Below are calculated density and volume per atom for 11 crystals of two elements. Method: PBE, program: the unnamed code. A small systematic effect: PBE tends to overestimate volumes slightly, and so underestimates densities slightly.

| crystal | structure | density (g/cm³) | volume per atom (Å³) |
|---|---|---|---|
| TaI3 | ReO3 type | 5.33 | 43.7 |
| CsBi3 | I4/mmm | 8.65 | 36.5 |
| Ba2W | CdI2 type | 7.66 | 33.1 |
| MgSe3 | P6/mmm | 4.63 | 23.4 |
| NaCl3 | Pm-3n | 2.54 | 21.1 |
| CaH | P6/mmm | 1.62 | 21.0 |
| HfB2 | P-6m2 | 5.41 | 20.5 |
| Hg2O | antifluorite | 12.34 | 18.7 |
| ZrB2 | Pmmm | 4.19 | 14.9 |
| B4C3 | P6_3/m | 2.39 | 7.9 |
| MoH3 | Cmmm | 5.48 | 7.5 |

Of all the crystals here, MoH3 has the smallest volume per atom, 7.5 Å³, and TaI3 the largest, 43.7 Å³. Within this table, knowing the density doesn't help much in guessing the volume per atom. A quick reminder of how density works here: it is the mean atomic mass over the volume per atom. In u and Å³, the factor 1.6605 turns this into g/cm³. A similar density doesn't mean a similar volume per atom. TaI3 has 5.33 g/cm³ and HfB2 has 5.41 g/cm³, but their volume per atom comes out at 43.7 Å³ and 20.5 Å³. For the 3 crystals that contain boron, the volume per atom averages 14.4 Å³. The others average 25.6 Å³.